Each of the 11 crystals of space group Cc in the table was calculated with PBEsol in VASP, and the table gives the resulting effective hole mass, band gap and volume per atom.

```
crystal,hole mass (mₑ),band gap (eV),volume per atom (Å³)
Na4SnO3,1.89,1.8,16.7
Ga3P2N,0.27,1.1,16.7
Cu2SiSe3,0.16,0.3,20.3
LiAgSe3C,0.77,0.8,20.6
Sr2SeSO2,1.34,1.1,20.9
Zn4SnS6,0.43,1.2,21.3
MgZn3Se4,0.33,1.5,23.3
MgZn3Hg2Se6,0.15,0.5,25.0
Li2HgSiTeSe3,0.59,0.9,25.4
Cd3TeSeS,0.15,0.4,28.8
RbCdH2I3O,0.81,2.6,29.8
```

Within this set, there is no evident tendency linking effective hole mass with volume per atom.